Recorded below are the effective hole mass, static permittivity and maximum zone-centre phonon frequency without LO shift of 8 crystals that contain scandium. Every value was calculated with r2SCAN using the unnamed plane-wave code.

```
crystal            hole mass (mₑ)  static relative permittivity  max. phonon at Γ, no LO shift (cm⁻¹)
Sc4In3N7 (C2/m)              0.50                         40.86                                 590.4
YScCO (P6_3mc)               1.18                         21.04                                 645.2
Sc3AlIn2N6 (P31m)            1.48                         12.37                                 658.4
Sc3Ga2InN6 (P3m1)            0.65                         43.99                                 678.3
YSc3AlN5 (R3m)               0.41                         45.41                                 687.8
Sc2AlN3 (P-3m1)              0.44                         34.58                                 719.5
ScAl3N4 (Pm-3m)              0.44                         34.33                                 724.0
ScAl3Ga2N6 (P3m1)            0.75                          9.68                                 830.1
```

The static permittivity and the effective hole mass broadly run against each other: crystals whose static permittivity is higher mostly have a smaller effective hole mass. A departure from this is found for Sc3Ga2InN6 and ScAl3N4. Although the static permittivity of Sc3Ga2InN6 is higher (43.99 versus 34.33), its effective hole mass is larger (0.65 mₑ versus 0.44 mₑ). No crystal in the table exceeds Sc3AlIn2N6 in effective hole mass (1.48 mₑ), and none falls below YSc3AlN5 (0.41 mₑ).